For this table we took 10 crystals of space group C2 and ran PBEsol calculations in SIESTA 5.4.2 to get their formation energy and density of states near the Fermi level. The mean atomic mass column came from the formulas, not from the calculations.

| crystal | formation energy (eV/atom) | mean atomic mass (u) | DOS within 0.2 eV of the Fermi level (states/eV per atom) |
|---|---|---|---|
| W3Mo5 | -0.0032 | 128.9 | 0.57 |
| InSbTe2Se | -0.1483 | 114.2 | 0.20 |
| GaSbTe2Se | -0.1197 | 105.1 | 0.24 |
| TiTaSi3Ge | -0.5554 | 64.3 | 0.26 |
| InHgH2O2 | -0.7545 | 58.2 | 0.16 |
| TiMoSi2Ge2 | -0.4353 | 57.5 | 0.45 |
| Fe5Ni3 | 0.0129 | 56.9 | 0.79 |
| TiCoSi3Ge | -0.2826 | 43.9 | 0.67 |
| TiVSi3Ge | -0.5353 | 42.6 | 0.34 |
| InCuH2O2 | -0.7026 | 35.4 | 0.04 |

The highest formation energy in the table belonged to Fe5Ni3 (0.0129 eV/atom), and the lowest formation energy belonged to InHgH2O2 (-0.7545 eV/atom). We saw density of states near the Fermi level follow formation energy in the main, so that a higher formation energy usually went with a higher density of states near the Fermi level. InSbTe2Se and TiVSi3Ge were among the cases that broke the trend. With -0.1483 eV/atom, InSbTe2Se had a formation energy that was higher than the -0.5353 eV/atom of TiVSi3Ge, and still its density of states near the Fermi level of 0.20 states/eV per atom was lower than the 0.34 states/eV per atom of TiVSi3Ge. The 3 crystals that contain indium had a mean formation energy of -0.5351 eV/atom, compared with -0.2741 eV/atom for the others.